Calculated maximum gap near the Fermi level, distance to the site's neighbours and change in volume per atom for point defects in crystals that contain strontium

Calculated with PBEsol in the unnamed plane-wave code, the maximum gap near the Fermi level, distance to the site's neighbours and change in volume per atom of 7 point defects in crystals that contain strontium are collected in the table below.

```
crystal	crystal structure	defect	max. gap near the Fermi level (eV)	mean distance to neighbours (Å)	change in volume (%)
SrCl2	fluorite	Na-doped, cell of 48 atoms	5.2	3.0114	-0.27
SrO2	Cmcm	6.25% Ba	2.6	2.6189	1.25
Sr3V2O8	R-3m	8.33% In	1.6	2.7194	-0.37
SrYCuSe3	Cmcm	16.7% Pd	0.9	2.5655	0.07
BaSrTi2O6	R3m	Bi-doped, cell of 40 atoms	0.8	2.1431	4.83
SrCd2AsP	P4mm	25% Ag	0.5	2.8531	-2.58
SrEuMg4Sb4	P2/m	12.5% Ge	0.2	2.7106	-2.32
```

Where the change in volume per atom is larger, the distance to the site's neighbours tends to be smaller. Na-doped SrCl2 and SrEuMg4Sb4 with 12.5% Ge go against this tendency. The change in volume per atom of Na-doped SrCl2 is larger (−0.27 % against −2.32 %), but its distance to the site's neighbours is larger (3.0114 Å against 2.7106 Å). Of all entries, Bi-doped BaSrTi2O6 has the largest change in volume per atom, at 4.83 %, and SrCd2AsP with 25% Ag the smallest, at −2.58 %. The 3 crystals that contain oxygen have a mean change in volume per atom of 1.90 %, the others one of −1.27 %.